**Crystals of space group Immm and their volume per atom and density**

The numbers below are calculated, not measured. They give volume per atom and density for 10 crystals of space group Immm, from SevenNet-0 runs in SevenNet. The mean atomic mass column comes straight from the formula, not from the calculations.

```json
[
  {"crystal": "Pt2Mo", "mean atomic mass (u)": 162.0, "volume per atom (Å³)": 15.5, "density (g/cm³)": 17.4},
  {"crystal": "Si2GeSnO8", "mean atomic mass (u)": 31.3, "volume per atom (Å³)": 9.6, "density (g/cm³)": 5.4},
  {"crystal": "Al2InFe3Co6", "mean atomic mass (u)": 57.5, "volume per atom (Å³)": 12.2, "density (g/cm³)": 7.8},
  {"crystal": "Zr2GeO6", "mean atomic mass (u)": 39.0, "volume per atom (Å³)": 10.8, "density (g/cm³)": 6.0},
  {"crystal": "Ag2PdO2", "mean atomic mass (u)": 70.8, "volume per atom (Å³)": 14.4, "density (g/cm³)": 8.2},
  {"crystal": "TiGe3O8", "mean atomic mass (u)": 32.8, "volume per atom (Å³)": 10.0, "density (g/cm³)": 5.4},
  {"crystal": "Y3Al2N5", "mean atomic mass (u)": 39.1, "volume per atom (Å³)": 12.6, "density (g/cm³)": 5.2},
  {"crystal": "Co2NiSi6", "mean atomic mass (u)": 38.3, "volume per atom (Å³)": 13.0, "density (g/cm³)": 4.9},
  {"crystal": "Hf3SnO8", "mean atomic mass (u)": 65.2, "volume per atom (Å³)": 12.7, "density (g/cm³)": 8.5},
  {"crystal": "TiV3O8", "mean atomic mass (u)": 27.4, "volume per atom (Å³)": 10.4, "density (g/cm³)": 4.4}
]
```

If you sort by volume per atom, the mean atomic mass mostly rises along with it. A larger volume per atom tends to mean a higher mean atomic mass. Al2InFe3Co6 and Co2NiSi6 are a counterexample. With 13.0 Å³ against 12.2 Å³, Co2NiSi6 has the larger volume per atom. But its mean atomic mass is lower: 38.3 u, against 57.5 u for Al2InFe3Co6. The 3 crystals that contain germanium have a mean volume per atom of 10.1 Å³. The others average 13.0 Å³.